**Band gap and electron affinity of films that contain silicon**

Calculations with AM05 in SIESTA 5.4.2 provided the band gap and electron affinity of the 16 films that contain silicon in the table. Prior to these calculations, the crystal structures were relaxed with PBEsol.

| crystal | crystal structure | film | band gap (eV) | electron affinity (eV) |
|---|---|---|---|---|
| TiPdSi2(010) | Pmc2_1 | 4.8 Å | 0.2 | 4.4 |
| SnGeSiC(11-20) | P3m1 | 7.4 Å | 0.3 | 4.1 |
| Si3Ge2C(11-20) | P3m1 | 3.6 Å | 0.5 | 4.2 |
| Si2Sn(101) | I4_1/amd | 12.0 Å, H-capped | 0.6 | 3.6 |
| CdSiCS(11-20) | P3m1 | 8.3 Å | 0.6 | 3.8 |
| SiGe(10-10) | wurtzite | 10.1 Å, H-capped | 0.9 | 3.4 |
| SiGeAs2O(010) | Cc | 6.3 Å | 0.9 | 4.1 |
| SiSn(010) | Cm | 6.3 Å, H-capped | 1.3 | 3.2 |
| SiC(110) | zinc blende | 15.4 Å, H-capped | 1.5 | 3.4 |
| Si3N4(0001) | P6_3/m | 7.3 Å | 1.8 | 3.9 |
| SiGeSn2(11-20) | R3m | 4.2 Å, H-capped | 1.8 | 3.0 |
| ZnSiN2(100) | Pna2_1 | 13.1 Å | 2.2 | 3.3 |
| Si3Ge2(001) | C2/m | 5.3 Å, H-capped | 2.3 | 2.9 |
| MgSiN2(100) | Pna2_1 | 5.3 Å | 2.6 | 2.1 |
| Lu2Si2O7(110) | C2/m | 5.3 Å | 3.7 | 2.6 |
| SiO2(100) | rutile | 14.7 Å | 4.5 | 4.0 |

A larger electron affinity is mostly accompanied by a smaller band gap in this table. SiO2(100) and SiSn(010) do not follow this trend. SiO2(100) has the larger electron affinity (4.0 eV against 3.2 eV), but its band gap is larger (4.5 eV against 1.3 eV). Si3N4(0001) and SiGe(10-10) also depart from the trend. Si3N4(0001) has the larger electron affinity (3.9 eV against 3.4 eV) but the larger band gap (1.8 eV against 0.9 eV). TiPdSi2(010) has the largest electron affinity of all entries, 4.4 eV, while MgSiN2(100) has the smallest electron affinity, 2.1 eV.